Bulk modulus, Young's modulus and formation energy of crystals of space group P-1

The table lists the bulk modulus, Young's modulus and formation energy of 13 crystals of space group P-1. All values were calculated with PET-MAD-S 1.6 in UPET.

```
crystal       bulk modulus (GPa)  Young's modulus (GPa)  formation energy (eV/atom)
Hf2NbVN4                  247.80                  339.7                     -1.5745
ScInN2                    192.84                  295.6                     -1.0635
TaNbMo2As4                139.57                  182.7                     -0.4590
HfNF                      114.52                  124.1                     -2.7440
YW6P4Cl4                   58.11                   81.0                     -0.4551
TiWMoSnS8                  44.35                   72.6                     -0.8208
Ca4Zr3HfTe12               44.26                   56.2                     -1.3045
AlCuPt2F12                 37.87                   61.7                     -2.0929
AlAuPt2F12                 33.75                   39.4                     -1.9503
AlAgPt2F12                 29.47                   45.8                     -2.0600
AgGeF6                     28.13                   40.8                     -2.1215
KTlAs2F12                  20.41                   26.4                     -2.5093
RbKAs2F12                  20.17                   28.5                     -2.6671
```

- The highest bulk modulus belongs to Hf2NbVN4 (247.80 GPa). The lowest bulk modulus belongs to RbKAs2F12 (20.17 GPa).
- In most cases, the Young's modulus is higher where the bulk modulus is higher. This is a tendency, not a rule.
- Compare Ca4Zr3HfTe12 and AlCuPt2F12. Ca4Zr3HfTe12 has the higher bulk modulus, 44.26 GPa against 37.87 GPa. But its Young's modulus is lower, 56.2 GPa against 61.7 GPa.
- Of the crystals listed, 3 contain nitrogen. On average their bulk modulus is 185.05 GPa. The other crystals average 45.61 GPa.